This table covers band gap and effective hole mass for 8 crystals of three elements. The numbers come from calculations. They were run in the unnamed code with r2SCAN+rVV10. Before these calculations, the structures were relaxed. The method for that step was rVV10.

| crystal | structure | band gap (eV) | hole mass (mₑ) |
|---|---|---|---|
| Pb2SeS | Amm2 | 1.1 | 0.237 |
| ZnSiSe3 | Cm | 0.7 | 0.535 |
| Bi4Se3S3 | Pm | 1.3 | 1.675 |
| GePbO2 | P4/nmm | 1.5 | 1.533 |
| CdNiCl4 | C2/m | 2.5 | 1.377 |
| ZnGeO2 | Pmma | 0.3 | 0.940 |
| Ge3Sn5O8 | Cm | 1.9 | 1.786 |
| Sn2SeS | Amm2 | 0.6 | 0.140 |

There is a trend here. Where the band gap is larger, the effective hole mass is mostly larger as well. An exception is Pb2SeS compared with ZnGeO2. Its band gap is larger: 1.1 eV versus 0.3 eV. Its effective hole mass is smaller: 0.237 mₑ versus 0.940 mₑ.